For 17 crystals that contain oxygen, the net spin moments per atom were calculated with r2SCAN using VASP 6.6.1. The results are collected in the following table. The mean atomic mass listed in the table is not a result of the calculations but follows directly from the chemical formula.

```
crystal               structure  mean atomic mass (u)  net moment per atom (μB)
MgCu3O4                    Amm2                  34.9                      0.36
Fe3TeO6                      R3                  39.1                      0.45
MgCo3O4                    Amm2                  33.1                      1.12
In2CuSnO6                 P-6m2                  50.8                      0.12
GdGa3O6                    C2/m                  46.2                      0.70
LaVO3                      R-3c                  47.6                      0.40
CrPbO3         cubic perovskite                  61.4                      0.40
Ba2NbFeO6                 Fm-3m                  51.9                      0.50
TiV7O16                      P1                  27.5                      0.29
LaScFeBiO6                   R3                  54.5                      0.50
Ba4TiTa2FeO12            I4/mmm                  60.3                      0.21
Y2Ru2O7                   Fd-3m                  44.7                      0.36
TiGaO3                      R3c                  33.1                      0.20
MnO2                       Pnnm                  29.0                      0.00
Sc2TiSbO6                    R3                  35.6                      0.10
BaSrZrVO6                 F-43m                  46.3                      0.10
BaYFe2O5                 P4/mmm                  46.4                      0.98
```

No crystal in the table exceeds the net spin moment per atom of MgCo3O4, which is 1.12 μB, and none falls below that of MnO2, which is 0.00 μB. The mean atomic mass and the net spin moment per atom do not appear to be related in any systematic way here. BaSrZrVO6 and BaYFe2O5 differ little in mean atomic mass, with 46.3 u and 46.4 u respectively, but considerably in net spin moment per atom, with 0.10 μB and 0.98 μB.